## Effective electron mass, mean nearest-neighbour distance and band gap of crystals of four elements

Here we look at 11 crystals of four elements. For each one, the table gives the effective electron mass, mean nearest-neighbour distance and band gap, calculated with PBEsol+U using VASP.

```
crystal	structure	electron mass (mₑ)	mean nearest-neighbour distance (Å)	band gap (eV)
Ba3CdP2O	P4/mmm	0.4	2.55	0.4
SrCaMg4Sb4	P2/m	0.3	2.93	0.7
SrYbMg4Sb4	P2/m	0.3	2.93	0.6
ZnCdW2O8	P2	1.9	1.89	3.0
HfTiPb2O6	Pmm2	0.3	2.07	2.4
Zn2AlCuTe4	I-42m	0.1	2.58	1.5
Ba3ZnP2O	P4/mmm	0.4	2.47	0.4
Al2CuAuS4	I-4	0.2	2.29	1.6
ZnAlPSe	R3m	0.3	2.36	2.0
Zn2GaPN4	I-4	0.3	1.77	3.1
ScZnInO4	R3m	0.3	2.03	1.7
```

There is a tendency in the table: where the band gap is larger, the mean nearest-neighbour distance is usually smaller. It is a tendency, not a strict law, so some crystals may not follow it. SrCaMg4Sb4 does not follow this pattern. Its band gap of 0.7 eV is larger than the 0.4 eV of Ba3CdP2O, yet its mean nearest-neighbour distance, 2.93 Å, is larger than that of Ba3CdP2O (2.55 Å). We find another exception in Zn2AlCuTe4 and Ba3ZnP2O. Although the band gap is larger for Zn2AlCuTe4 (1.5 eV) than for Ba3ZnP2O (0.4 eV), the mean nearest-neighbour distance of Zn2AlCuTe4, 2.58 Å, is larger than that of Ba3ZnP2O, which is 2.47 Å.

Calculations like these cannot show whether all of the crystals can be made, and some of them have so far existed only on paper.